**Calculated volume per atom and density for crystals of three elements**

We run PBE calculations in VASP 6.6.1 on 18 crystals of three elements and collect their volume per atom and density in the table below. Unlike the other columns, the mean atomic mass follows from the formula rather than from the calculations.

```
crystal   structure  volume per atom (Å³)  density (g/cm³)  mean atomic mass (u)
NaWN2        P4/mmm                 12.51              7.8                  58.7
TaMn2F2      I4/mmm                 12.68              8.6                  65.8
TiAl3Ni2     P4/mmm                 13.47              5.1                  41.0
Zr2BN3       P6/mmm                 13.58              4.8                  39.2
AlB3P4         P3m1                 13.74              2.8                  22.9
HfSiF        P4/nmm                 14.15              8.8                  75.2
Nb2Ga3C3      Pm-3m                 14.42              6.2                  53.9
Mg2Zn3O    P6_3/mmc                 14.81              4.9                  43.5
LuHfO2       I4/mcm                 15.15             10.6                  96.4
Li6NbBe2      Fm-3m                 15.66              1.8                  17.0
Al4B3P         Cmmm                 15.76              2.3                  21.4
Ba2TiO4      P4/mmm                 19.91              4.6                  55.2
Ti3Pb2O2     P6/mmm                 21.10              6.6                  84.3
Ti2SnTe3      P-4m2                 23.78              7.0                  99.5
Ge2Sb2Te     P4/mbm                 24.64              7.0                 103.3
Ca2Ge3N      P4/mmm                 25.14              3.4                  52.0
Ga3Bi2N3     P4/mmm                 30.07              4.6                  83.6
K2Nb2O       I4/mmm                 31.73              2.9                  56.0
```

- LuHfO2 has the highest density in the table, 10.6 g/cm³, and Li6NbBe2 has the lowest, 1.8 g/cm³.
- The table shows a clear tendency. Crystals whose mean atomic mass is higher mostly have a density that is higher too.
- Not every pair follows it. K2Nb2O has a mean atomic mass of 56.0 u and TiAl3Ni2 one of 41.0 u, but the density of K2Nb2O is 2.9 g/cm³, which is lower than the 5.1 g/cm³ of TiAl3Ni2.
- Why is K2Nb2O less dense than TiAl3Ni2 when its atoms are heavier? It comes down to room. The volume per atom of K2Nb2O is 31.73 Å³, while that of TiAl3Ni2 is 13.47 Å³, and density is mass over volume per atom.
- If we split the table, the 3 crystals that contain boron average 3.3 g/cm³ in density, while the rest average 6.0 g/cm³.